Calculated minimum direct gaps for crystals that contain magnesium

For 7 crystals that contain magnesium, the minimum direct gaps were calculated with PBEsol in Quantum ESPRESSO. The results are given below. The mean atomic mass is not a calculated result but follows directly from the formula.

```
crystal,structure,mean atomic mass (u),minimum direct gap (eV)
MgIn2O4,Imma,45.42,1.393
MgSc2ZrO6,P2_1/c,30.14,4.048
SrMgTi2O6,I4mm,30.37,2.530
Mg6CdO7,I4/mmm,26.45,2.968
KMgAs,P6_3mc,46.11,0.330
MgCd2Se3,P6_3mc,81.01,0.977
Mg2ZnSnO4,I4mm,37.09,2.280
```

Across the table, MgSc2ZrO6 is at the top end of the minimum direct gap range with 4.048 eV, and KMgAs is at the bottom end with 0.330 eV. There is an inverse tendency: where the minimum direct gap is larger, the mean atomic mass is usually lower. Compare MgSc2ZrO6 and Mg6CdO7: the minimum direct gap is 4.048 eV for MgSc2ZrO6 and 2.968 eV for Mg6CdO7, so MgSc2ZrO6 has the larger minimum direct gap. Its mean atomic mass is nevertheless higher, at 30.14 u against 26.45 u.